The following 6 crystals that contain germanium were calculated with PBE+D3(BJ). The program was CP2K. The table shows their volume per atom and density. The mean atomic mass depends only on the formula. It is therefore not an outcome of the calculations.

| crystal | structure | volume per atom (Å³) | density (g/cm³) | mean atomic mass (u) |
|---|---|---|---|---|
| GeO2 | P4_12_12 | 14.31 | 4.0 | 34.88 |
| SiGeO4 | P1 | 15.50 | 2.9 | 27.45 |
| GeO2 | Ima2 | 18.96 | 3.1 | 34.88 |
| Ca6SiGeO2 | Imm2 | 20.81 | 3.0 | 37.32 |
| Ca3GeO | Imma | 20.97 | 3.3 | 41.77 |
| BaGeAs2 | P3m1 | 33.51 | 4.5 | 89.95 |

On the whole, the volume per atom is larger where the mean atomic mass is higher. This is a tendency, not a law. Not every pair follows this. GeO2 (P4_12_12) has a mean atomic mass of 34.88 u, and SiGeO4 one of 27.45 u. The volume per atom of GeO2 (P4_12_12) is smaller, however, at 14.31 Å³ compared with 15.50 Å³. The volume per atom spans a range from 14.31 Å³ for GeO2 (P4_12_12) to 33.51 Å³ for BaGeAs2.